The table below lists the electron affinity, ionisation energy and minimum direct gap of 11 films that contain nitrogen, calculated with optB88-vdW in CP2K. The geometries used here come from an earlier relaxation with PBE.

| crystal | crystal structure | film | electron affinity (eV) | ionisation energy (eV) | minimum direct gap (eV) |
|---|---|---|---|---|---|
| Sc4AlInN6(010) | Pmmn | 14.2 Å | 3.1 | 3.6 | 0.5 |
| ScN(110) | rock salt | 9.6 Å | 3.2 | 3.7 | 0.8 |
| AlGaB2N4(11-20) | P3m1 | 7.2 Å | 3.3 | 5.4 | 2.1 |
| Sc5InN6(010) | C2/m | 14.5 Å | 3.4 | 3.9 | 0.6 |
| Sc3InN4(11-20) | R-3m | 8.1 Å | 3.5 | 4.1 | 0.6 |
| Si3N4(0001) | P6_3/m | 7.3 Å | 4.1 | 6.0 | 1.9 |
| B2PN(11-20) | R3m | 5.8 Å | 4.3 | 5.6 | 1.3 |
| ZnGeN2(100) | Pna2_1 | 5.5 Å | 4.4 | 5.9 | 1.5 |
| HfAlN2F(11-20) | P-6m2 | 6.6 Å | 4.5 | 4.6 | 0.2 |
| Ga2PN(11-20) | R3m | 7.1 Å | 4.6 | 5.5 | 1.0 |
| AlGaIn2N4(11-20) | P3m1 | 8.4 Å | 4.9 | 5.6 | 0.7 |

The largest electron affinity in the table belongs to AlGaIn2N4(11-20) (4.9 eV), and the smallest to Sc4AlInN6(010) (3.1 eV). On the whole, the electron affinity follows the ionisation energy: where the ionisation energy is higher, the electron affinity is usually larger too. Compare Si3N4(0001) with Ga2PN(11-20). The ionisation energy is 6.0 eV for Si3N4(0001) and 5.5 eV for Ga2PN(11-20), so it is higher for Si3N4(0001), yet the electron affinity of Si3N4(0001), 4.1 eV, is smaller than the 4.6 eV of Ga2PN(11-20).